### Properties of crystals that contain aluminium: density, density of states near the Fermi level and volume per atom

For each of 10 crystals that contain aluminium, the table records the density, density of states near the Fermi level and volume per atom as calculated with PBE in VASP.

| crystal | density (g/cm³) | DOS within 0.2 eV of the Fermi level (states/eV per atom) | volume per atom (Å³) |
|---|---|---|---|
| ScAl2Sb3 (P-6m2) | 5.233 | 0.477 | 24.55 |
| Sc3Al (P6_3/mmc) | 3.091 | 1.559 | 21.74 |
| Y3Ti3Al2C2 (P4mm) | 4.322 | 0.711 | 18.76 |
| TiAl3 (P4/mmm) | 3.242 | 0.763 | 16.49 |
| TiNbAlRu (F-43m) | 7.028 | 1.358 | 15.88 |
| TiAlAgRu (I-4m2) | 7.662 | 0.694 | 15.38 |
| Ti3AlC (Pm-3m) | 4.154 | 0.605 | 14.60 |
| Al3CoCu (P3m1) | 4.740 | 0.281 | 14.25 |
| Al2NiCu (P4mm) | 5.550 | 0.312 | 13.18 |
| Al3GeB5 (Amm2) | 3.641 | 0.194 | 10.52 |

Of the crystals listed, ScAl2Sb3 has the largest volume per atom, at 24.55 Å³, and Al3GeB5 the smallest, at 10.52 Å³. As a rule, though not without exceptions, the crystals whose volume per atom is larger also have the higher density of states near the Fermi level. One exception is ScAl2Sb3: its volume per atom of 24.55 Å³ is larger than the 15.88 Å³ of TiNbAlRu, but its density of states near the Fermi level, 0.477 states/eV per atom, is lower than that of TiNbAlRu, 1.358 states/eV per atom. Such calculations leave open whether each of these crystals can be made, and some of them exist only on paper.